Using VASP 6.6.1 and HSEsol, we calculated the minimum direct gaps for 12 crystals that contain mercury, and the table shows the results. For the geometry, an earlier relaxation with PBEsol was used. The mean atomic mass is simply worked out from the formula, not calculated like the other properties.

```
crystal    structure  minimum direct gap (eV)  mean atomic mass (u)
Mg2HgTe3        P3m1                     1.25                 105.3
Ta2Hg2O7       Fd-3m                     2.60                  79.6
LiHgPO4         Pnma                     3.17                  43.2
CdHgTeSe        Pmm2                     0.43                 129.9
HgPb2SeS2       P3m1                     0.93                 126.3
HgTe          P3_221                     0.89                 164.1
HgCdTe2         P3m1                     0.49                 142.1
HgPbTe2         P3m1                     1.06                 165.7
Cd2HgSeS2       P3m1                     0.84                  94.8
HgH2          rutile                     3.54                  67.5
HgPdP4            Pc                     1.15                  71.8
CdHgSeS          R3m                     0.66                 106.0
```

Of all the crystals here, HgH2 has the largest minimum direct gap (3.54 eV) and CdHgTeSe the smallest (0.43 eV). A larger minimum direct gap mostly comes with a lower mean atomic mass. HgPbTe2 and CdHgSeS go against this trend. HgPbTe2 has the larger minimum direct gap (1.06 eV against 0.66 eV), yet its mean atomic mass is higher, at 165.7 u against 106.0 u. The 4 crystals that contain cadmium have a mean minimum direct gap of 0.60 eV, compared with 1.82 eV for the rest.